The table lists the density of states near the Fermi level and Fermi velocity of 12 crystals of three elements, calculated with rev-vdW-DF2 in CP2K. Before these calculations, the crystal structures were relaxed with PBE.

| crystal | structure | DOS within 0.2 eV of the Fermi level (states/eV per atom) | mean Fermi velocity (×10⁵ m/s) |
|---|---|---|---|
| AlInBi2 | R-3m | 0.61 | 8.4 |
| Ti2BrN | Pmm2 | 0.58 | 2.2 |
| WMoN2 | Imm2 | 0.53 | 5.8 |
| NbW2Mo | Imm2 | 0.43 | 7.6 |
| TaMoN2 | P-3m1 | 0.40 | 6.0 |
| Mg2ZnPd | Heusler | 0.31 | 11.1 |
| Cd2SbI | R-3m | 0.31 | 6.9 |
| LiGa2Pd | Heusler | 0.27 | 10.0 |
| TaNbN2 | P3m1 | 0.25 | 3.3 |
| Cd2AsI | R-3m | 0.24 | 5.8 |
| Cd2PI | R-3m | 0.21 | 5.2 |
| MgAlAg2 | Heusler | 0.21 | 13.3 |

The density of states near the Fermi level gives no clear guide to the Fermi velocity here. Those that contain cadmium, 3 in all, average 0.25 states/eV per atom in density of states near the Fermi level. The remaining crystals average 0.40 states/eV per atom. The density of states near the Fermi level grows at every step along Cd2PI 0.21 states/eV per atom, Cd2AsI 0.24 states/eV per atom, Cd2SbI 0.31 states/eV per atom, where one element moves down its group.